## Crystals that contain silicon: calculated density of states near the Fermi level and volume per atom

The table below contains 10 crystals that contain silicon, together with their density of states near the Fermi level and volume per atom as calculated in VASP 6.6.1 with PBEsol. The mean atomic mass is not a result of the calculations, but follows directly from the formula.

```
crystal            DOS within 0.2 eV of the Fermi level (states/eV per atom)  volume per atom (Å³)  mean atomic mass (u)
Ti2TaPdSi4 (Pmmm)                                                       0.70                 14.42                 61.93
Cu2SiSnO6 (R3)                                                          0.61                 10.05                 36.99
TiTaSi (Ima2)                                                           0.60                 15.41                 85.63
TiMnSi2 (Pmn2_1)                                                        0.55                 12.84                 39.74
SiGe2 (fluorite)                                                        0.50                 19.28                 57.78
Ni5Si3 (Cmmm)                                                           0.44                 10.67                 47.21
CoNiSiGe (P2_1)                                                         0.44                 11.55                 54.59
TiSiGe (C2/c)                                                           0.36                 14.64                 49.53
SiSn3Pb6 (R3m)                                                          0.24                 36.87                162.74
SiSn (Ama2)                                                             0.10                 26.89                 73.40
```

The table shows a tendency for the volume per atom to be larger in crystals whose mean atomic mass is higher. One exception concerns Ti2TaPdSi4 and SiGe2. The mean atomic mass is higher for Ti2TaPdSi4 (61.93 u) than for SiGe2 (57.78 u), while the volume per atom of Ti2TaPdSi4, at 14.42 Å³, is smaller than that of SiGe2, at 19.28 Å³.

Among these crystals, the volume per atom of SiSn3Pb6 is the largest, at 36.87 Å³. That of Cu2SiSnO6 is the smallest, at 10.05 Å³. The 3 crystals that contain tin have a mean volume per atom of 24.60 Å³, while the others have a mean of 14.12 Å³.

Calculations of this kind do not show whether all of these crystals can be made, and some of them exist only on paper.